For 6 films that contain fluorine, we calculated the band gap and mean nearest-neighbour distance with PBE+D3(BJ) in CP2K 2026.2, and the results are collected in the table below.

```
crystal,crystal structure,film,band gap (eV),mean nearest-neighbour distance (Å)
Sr4N2ClF(11-20),–,"8 Å, Cl at the surface",0.77,2.499
KF(110),rock salt,9.4 Å,4.60,2.611
Ge3F(111),–,"10 Å, H-capped, F at the surface",0.26,2.110
Ge2Sn2F(0001),–,"14 Å, H-capped, F at the surface",0.00,2.306
Sr4BrN2F(11-20),–,"8 Å, Br at the surface",0.79,2.503
Sr2NF(11-20),–,"8 Å, F at the surface",0.60,2.455
```

KF(110) shows the largest mean nearest-neighbour distance in the set, 2.611 Å, and Ge3F(111) the smallest, 2.110 Å. With few exceptions, the band gap is larger where the mean nearest-neighbour distance is larger. Exceptions do occur. Ge2Sn2F(0001) has a larger mean nearest-neighbour distance than Ge3F(111) (2.306 Å against 2.110 Å), yet its band gap is smaller (0.00 eV against 0.26 eV).